Here we have 12 crystals of four elements. Their band gaps were computed with G0W0@PBE, using VASP 6.6.1. The geometries come from an earlier relaxation with r2SCAN. Unlike the other columns, the mean atomic mass needs no calculation, since the formula fixes it.

| crystal | mean atomic mass (u) | band gap (eV) |
|---|---|---|
| K2BrClO6 (R3m) | 29 | 7.4 |
| TiSi2GeO8 (P3m1) | 25 | 7.1 |
| Ba2CaB2O6 (R-3m) | 39 | 6.2 |
| Si2GeSnO8 (P-1) | 31 | 4.8 |
| Hf2GeSnO8 (Cm) | 56 | 4.4 |
| Sr2ZrTiO6 (I4/m) | 41 | 4.3 |
| YAl2GaN4 (Pm) | 34 | 3.2 |
| YGa2BN4 (P3m1) | 37 | 2.5 |
| Bi2SeSI2 (Pmc2_1) | 130 | 2.3 |
| Al2Ga3InP6 (P3m1) | 47 | 1.9 |
| LaSc2SbO6 (R32) | 45 | 1.8 |
| Zn3CdTe2Se2 (Pm) | 90 | 1.3 |

The largest band gap in the table belongs to K2BrClO6 (7.4 eV), the smallest to Zn3CdTe2Se2 (1.3 eV). On the whole, a crystal with a larger band gap usually has a lower mean atomic mass.

The tendency does not hold for Hf2GeSnO8 and YGa2BN4. The band gap is 4.4 eV for Hf2GeSnO8 and 2.5 eV for YGa2BN4, while the mean atomic mass is 56 u and 37 u respectively, so the mean atomic mass of Hf2GeSnO8 is higher. The 7 crystals that contain oxygen have a mean band gap of 5.1 eV, and the others one of 2.2 eV.